## Table of effective hole mass and Young's modulus for a set of crystals of space group R3m

For 7 crystals of space group R3m, the effective hole mass and Young's modulus have been calculated with LDA, using the unnamed plane-wave code. The results are collected in the table below.

| crystal | hole mass (mₑ) | Young's modulus (GPa) |
|---|---|---|
| ZnCd3Te3Se | 0.137 | 47 |
| ScInCdO4 | 2.019 | 106 |
| Sc3GaInN5 | 0.595 | 301 |
| GaInSeS | 0.199 | 50 |
| Ga3InSbP3 | 0.338 | 103 |
| Ga2AsP | 0.146 | 126 |
| ZnCd3TeSe3 | 0.139 | 50 |

At the upper end of the range, Sc3GaInN5 reaches a Young's modulus of 301 GPa. At the lower end stands ZnCd3Te3Se, with 47 GPa. The table shows a tendency for effective hole mass and Young's modulus to increase together, though not without exceptions.

This does not hold for Ga3InSbP3 and Ga2AsP. The effective hole mass is 0.338 mₑ for Ga3InSbP3 and 0.146 mₑ for Ga2AsP, while the Young's modulus is 103 GPa and 126 GPa, so the Young's modulus of Ga3InSbP3 is lower. For the 3 entries that contain selenium, the mean Young's modulus amounts to 49 GPa, as against 159 GPa for the remainder.